## Density of states near the Fermi level and work function across single layers

The table below covers 7 single layers and gives the density of states near the Fermi level and work function of each. r2SCAN calculations in GPAW supply every value. The calculations start from structures already relaxed with PBE.

```
crystal  DOS within 0.2 eV of the Fermi level (states/eV per atom)  work function (eV)
ZrSnSe4                                                      0.147               6.144
ReWSe4                                                       0.275               4.848
NbSnTe4                                                      0.298               5.170
ReWTe4                                                       0.306               4.480
ReWS4                                                        0.507               4.467
ReTe2                                                        0.603               4.033
TaO2                                                         0.880               6.993
```

The work function and the density of states near the Fermi level show no clear relation in this table. ReTe2 shows the smallest work function (4.033 eV), while TaO2 shows the largest (6.993 eV). The 4 crystals that contain rhenium have a mean work function of 4.457 eV. The others average 6.102 eV.